**Surface energy and work function for a set of films with (0001) faces**

Listed below are 11 films with (0001) faces, each with its surface energy and work function, all calculated with r2SCAN as implemented in VASP.

```
crystal      crystal structure    film  surface energy (J/m²)  work function (eV)
B(0001)                   R-3m   4.2 Å                  3.656                 5.2
Ti3Ga(0001)           P6_3/mmc   6.9 Å                  2.126                 4.1
CrSi2(0001)             P6_222   8.4 Å                  2.004                 4.2
Ti3Sn(0001)           P6_3/mmc   9.4 Å                  1.685                 4.3
Ni3Sn(0001)           P6_3/mmc   8.4 Å                  1.553                 4.8
LiZn3(0001)           P6_3/mmc   6.4 Å                  0.938                 4.3
ZnAg3(0001)           P6_3/mmc   6.9 Å                  0.869                 4.4
Mg3Sn(0001)           P6_3/mmc   7.7 Å                  0.538                 3.7
LiHg3(0001)           P6_3/mmc   4.8 Å                  0.439                 3.7
ScSn3(0001)           P6_3/mmc  11.3 Å                  0.402                 3.9
BaPb3(0001)               R-3m  14.3 Å                  0.373                 3.2
```

Crystals with a higher surface energy tend, on the whole, to have a larger work function as well. Ti3Ga(0001) departs from this trend. Its surface energy is higher than that of ZnAg3(0001) (2.126 J/m² against 0.869 J/m²), yet its work function is smaller (4.1 eV against 4.4 eV). Within this set, the largest work function belongs to B(0001) (5.2 eV), while the smallest work function is found for BaPb3(0001) (3.2 eV).